### Point defects in crystals that contain carbon: defect formation energy, outward shift of the neighbours and maximum shift of a host atom

The defect formation energy, outward shift of the neighbours and maximum shift of a host atom given here for 19 point defects in crystals that contain carbon are calculated values (SevenNet-0, SevenNet).

```
crystal     crystal structure                                                defect  defect formation energy (eV)  mean outward shift of neighbours (Å)  max. shift of a host atom (Å)
HfNbCN                   P3m1                          Nb vacancy, cell of 35 atoms                           3.1                                  0.10                          0.122
MoSiC2                 P6_3mc                          Si vacancy, cell of 31 atoms                           5.2                                  0.19                          0.354
SiGe4C5                    Cm      Si-on-C antisite (site 1 of 5), cell of 30 atoms                           0.1                                  0.21                          0.300
ZrTiC2                   R-3m                   Ti-on-Zr antisite, cell of 28 atoms                          -0.1                                 -0.05                          0.055
HfNb3Al2C2               P3m1  Al vacancy (next to 6 Al and 6 Nb), cell of 31 atoms                           2.3                                  0.01                          0.016
TiCrCN                    R3m                           C vacancy, cell of 27 atoms                          -0.3                                  0.18                          0.242
NbC                 rock salt                          Nb vacancy, cell of 31 atoms                           3.7                                  0.03                          0.044
Ta2VC3                 I4/mmm                          Ta vacancy, cell of 29 atoms                           3.6                                  0.04                          0.122
YB2C2                  P4/mbm                           Y vacancy, cell of 39 atoms                           2.7                                  0.02                          0.107
SiC                    P6_3mc      Si-on-C antisite (site 2 of 2), cell of 32 atoms                           3.8                                  0.31                          0.393
Hf2Si3C5                 P3m1            Hf vacancy (site 1 of 2), cell of 29 atoms                           8.1                                  0.07                          0.256
Ti4C3N                   R-3m       N-on-C antisite (site 1 of 2), cell of 32 atoms                          -1.8                                  0.01                          0.022
Hf2AlW2C3               P-3m1                          Al vacancy, cell of 47 atoms                           1.9                                  0.03                          0.251
Ta2Mo2CN3                P3m1            Mo vacancy (next to 6 N), cell of 31 atoms                           0.9                                  0.04                          0.321
ZrHfAl4C5                 R3m            Al vacancy (site 2 of 4), cell of 32 atoms                           4.6                                  0.14                          0.215
Ta2NbC3                 P-3m1                          Nb vacancy, cell of 23 atoms                           3.2                                  0.04                          0.068
Hf2W2C3                  R-3m    C vacancy (next to 3 Hf and 3 W), cell of 27 atoms                           0.9                                  0.06                          0.139
TaNb2C3                 P-3m1   C vacancy (next to 3 Nb and 3 Ta), cell of 23 atoms                           0.5                                  0.04                          0.064
Ti4CN3                   R-3m       C-on-N antisite (site 2 of 2), cell of 32 atoms                           1.4                                 -0.01                          0.018
```

Among the listed crystals, the maximum shift of a host atom is largest for the Si-on-C antisite in SiC (0.393 Å) and smallest for the Al vacancy in HfNb3Al2C2 (0.016 Å). With some exceptions, the crystals with a larger maximum shift of a host atom are also those with a larger outward shift of the neighbours. The Mo vacancy in Ta2Mo2CN3 and the Al vacancy in ZrHfAl4C5 do not follow this trend. The Mo vacancy in Ta2Mo2CN3 has the larger maximum shift of a host atom (0.321 Å against 0.215 Å), but its outward shift of the neighbours is smaller (0.04 Å against 0.14 Å). The same deviation occurs for the Al vacancy in Hf2AlW2C3 relative to the Nb vacancy in HfNbCN. The larger maximum shift of a host atom belongs to the Al vacancy in Hf2AlW2C3 (0.251 Å vs. 0.122 Å), but its outward shift of the neighbours is smaller (0.03 Å vs. 0.10 Å). Grouping the table by whether the crystals contain silicon gives a mean maximum shift of a host atom of 0.326 Å for those 4 crystals and 0.120 Å for the others. The defects are treated as neutral. Defect energies are given with respect to exchange of atoms with the pure elements.